## Results for crystals that contain germanium: density, formation energy and volume per atom

Below, the density, formation energy and volume per atom are listed for 10 crystals that contain germanium. These values were obtained from calculations with PBE in GPAW 26.7.0.

| crystal | density (g/cm³) | formation energy (eV/atom) | volume per atom (Å³) |
|---|---|---|---|
| ZrHfSiGeO8 (I-4) | 6.6 | −2.77 | 10.38 |
| ZrGe2O6 (C222) | 3.1 | −2.10 | 19.91 |
| SiGeSnO6 (P2) | 3.3 | −1.81 | 17.79 |
| GePb3S4 (P4/mmm) | 6.7 | −0.42 | 25.50 |
| NiPtGe2 (Pmc2_1) | 10.9 | −0.39 | 15.26 |
| TiNbSiGe (Pmm2) | 6.3 | −0.37 | 15.99 |
| Ge3Te2S (P-3m1) | 5.7 | −0.10 | 24.49 |
| Ru2Ge3 (P-3m1) | 8.7 | −0.10 | 16.05 |
| Si5GeSnC5 (Pm) | 4.2 | 0.25 | 12.97 |
| SiGeC (C2/m) | 4.3 | 0.38 | 14.67 |

The volume per atom is largest for GePb3S4 (25.50 Å³) and smallest for ZrHfSiGeO8 (10.38 Å³). Within this table, the formation energy gives no clear indication of the volume per atom. A mean volume per atom of 14.36 Å³ is found for the 5 crystals that contain silicon, compared with 20.24 Å³ for the rest.

As is usual for PBE, the volumes are expected to be slightly larger than measured, and the densities accordingly slightly too low. Whether all of these crystals can actually be made is not shown by such calculations, and some exist only on paper.